# Results table: maximum gap near the Fermi level and outward shift of the neighbours of point defects in crystals that contain tellurium

The table below lists the maximum gap near the Fermi level and outward shift of the neighbours of 13 point defects in crystals that contain tellurium, calculated with PBE in the unnamed code.

```
crystal,crystal structure,defect,max. gap near the Fermi level (eV),mean outward shift of neighbours (Å)
Zn2TeSe,P3m1,"Te vacancy, cell of 35 atoms",0.78,-0.34
CdHgTeS,P-4m2,"Hg vacancy, cell of 31 atoms",0.25,-0.21
Cd6TeSe4S,P3m1,"Cd vacancy (site 3 of 6), cell of 35 atoms",0.38,-0.17
Zn2CdTe3,P3m1,"Zn-on-Cd antisite, cell of 24 atoms",0.74,-0.13
Mg2Cd2TeSe3,P3m1,"Cd vacancy (next to 4 Se), cell of 31 atoms",1.17,-0.11
CaTe,rock salt,"Ca vacancy, cell of 31 atoms",1.65,0.04
MgTe,rock salt,"Mg vacancy, cell of 53 atoms",0.58,0.08
Pb4TeSeS2,P2/m,"Te-on-Se antisite, cell of 32 atoms",0.37,0.09
Zn3Cd3TeSe3S2,P31m,"Te-on-Cd antisite, cell of 36 atoms",0.69,0.10
La4Ti5Te3O24,P1,"O vacancy (site 22 of 24), cell of 35 atoms",2.22,0.11
ZnCdTe2,R3m,"Cd-on-Te antisite (next to 1 Cd and 3 Zn), cell of 28 atoms",0.89,0.12
ZnHg2TeS2,Imm2,"Hg-on-Te antisite, cell of 30 atoms",0.42,0.14
CdCu2GeTe4,C2,"Te vacancy (site 1 of 2), +0.75% biaxial strain in the (110) plane, cell of 31 atoms",0.38,0.38
```

Across these crystals, outward shift of the neighbours shows no clear dependence on maximum gap near the Fermi level. The largest outward shift of the neighbours in the table belongs to the Te vacancy in CdCu2GeTe4 (0.38 Å), the smallest to the Te vacancy in Zn2TeSe (−0.34 Å).